# Density, formation energy and mean nearest-neighbour distance of crystals that contain yttrium

In this experiment 10 crystals that contain yttrium were calculated with PBE in CP2K 2026.2, and their density, formation energy and mean nearest-neighbour distance are set out below. Unlike the other quantities, the mean atomic mass requires no calculation beyond the formula.

| crystal | density (g/cm³) | formation energy (eV/atom) | mean nearest-neighbour distance (Å) | mean atomic mass (u) |
|---|---|---|---|---|
| LiY3Se2S3 (P-62m) | 2.79 | -1.54 | 2.5084 | 58.6 |
| YScN2 (C2/m) | 5.09 | -1.83 | 2.3024 | 40.5 |
| YAlO3 (cubic perovskite) | 5.33 | -3.20 | 2.0082 | 32.8 |
| YGa2InO6 (P-3m1) | 5.85 | -2.16 | 2.0230 | 43.9 |
| Ba2YNbO6 (Fm-3m) | 5.88 | -3.11 | 2.2431 | 55.2 |
| YSc4In3N8 (Pm) | 5.99 | -1.06 | 2.2819 | 45.3 |
| YNi2B2C (I4/mmm) | 6.08 | -0.54 | 1.8614 | 40.0 |
| YNb (Cm) | 6.11 | 0.29 | 2.9159 | 90.9 |
| YPbPSe (P4/mmm) | 6.47 | -1.01 | 2.9563 | 101.5 |
| KYPt2As2 (Pmm2) | 8.21 | -0.72 | 2.7001 | 111.3 |

Sorting the table by mean nearest-neighbour distance shows the mean atomic mass increasing for the most part. A departure from this is found for YScN2 and Ba2YNbO6. Although the mean nearest-neighbour distance of YScN2 is larger (2.3024 Å versus 2.2431 Å), its mean atomic mass is lower (40.5 u versus 55.2 u). Of the crystals in the table, YPbPSe has the largest mean nearest-neighbour distance, at 2.9563 Å, and YNi2B2C the smallest, at 1.8614 Å.